## Crystals of three elements: formation energy, volume per atom and net spin moment per atom

This table covers 16 crystals of three elements. It shows formation energy, volume per atom and net spin moment per atom. These were computed with PBE+U, using VASP 6.6.1. Mean atomic mass comes from the formula alone. No calculation is needed.

```
crystal              formation energy (eV/atom)  volume per atom (Å³)  mean atomic mass (u)  net moment per atom (μB)
BaGdGe (Pnma)                            −0.533                 32.36                   122                       2.7
Eu3Ni2Si (Fd-3m)                         −0.077                 22.43                   100                       3.7
Gd2OsSi3 (P6_3/mmc)                      −0.645                 19.68                    98                       0.0
Tl5CoF8 (R-3m)                           −2.063                 22.56                    88                       0.0
Tl4CoF7 (I-4m2)                          −2.017                 24.85                    84                       0.0
GdMoC2 (Pnma)                            −0.193                 13.38                    69                       0.0
EuReC4 (Pbam)                             0.536                 11.10                    64                       0.0
Lu3Mn2O7 (I4/mmm)                        −2.864                 12.13                    62                       0.7
CrPbO4 (P2_1/c)                          −1.742                 15.53                    54                       0.0
Sr2Fe2O5 (Cc)                            −2.418                 14.03                    41                       0.0
Nb2Co3O8 (C2/c)                          −2.244                 12.85                    38                       0.0
CrMoO5 (P4/n)                            −1.926                 12.72                    33                       0.3
Mg4Mn6O13 (I-43m)                        −2.065                 14.44                    28                       1.0
KCr4F13 (I-4)                            −2.842                 12.10                    27                       0.0
Na2V6O15 (Cm)                            −2.354                 13.18                    26                       0.1
Na2MnF6 (P-3m1)                          −2.806                 13.73                    24                       0.3
```

Mean atomic mass and formation energy tend to go together. Where the mean atomic mass is higher, the formation energy is usually higher too. The tendency does not hold for Lu3Mn2O7 and Mg4Mn6O13. The mean atomic mass is 62 u for Lu3Mn2O7 and 28 u for Mg4Mn6O13. The formation energy is −2.864 eV/atom for Lu3Mn2O7 and −2.065 eV/atom for Mg4Mn6O13, so lower for Lu3Mn2O7. The same happens with Gd2OsSi3 and EuReC4. Here Gd2OsSi3 has a higher mean atomic mass of 98 u, while EuReC4 has 64 u. Still, the formation energy of Gd2OsSi3 is lower: −0.645 eV/atom, compared with 0.536 eV/atom for EuReC4.